**Crystals that contain sulfur: band gaps**

Calculations with LDA in FLEUR gave the band gaps shown here for 9 crystals that contain sulfur. The crystal structures were relaxed beforehand with PBEsol. Unlike the other quantities, the mean atomic mass requires no calculation beyond the formula.

```
crystal     structure  band gap (eV)  mean atomic mass (u)
NaAlAgBS4         I-4          2.157                  37.1
Mg2ZnS3         P-3m1          1.397                  35.0
CdS2             Pa-3          1.003                  58.8
InS              Pnnm          0.762                  73.4
KNbS2        P6_3/mmc          0.750                  49.0
CdHgTeS          P3m1          0.000                 118.2
ZrS            P4/nmm          0.000                  61.6
Ge3SnSe2S2         Pm          0.000                  69.8
Pb4Te3S         Pm-3m          0.000                 155.5
```

A larger band gap mostly goes with a lower mean atomic mass in this set. An exception is InS: its band gap is larger than that of ZrS (0.762 eV against 0.000 eV), but its mean atomic mass is higher (73.4 u against 61.6 u).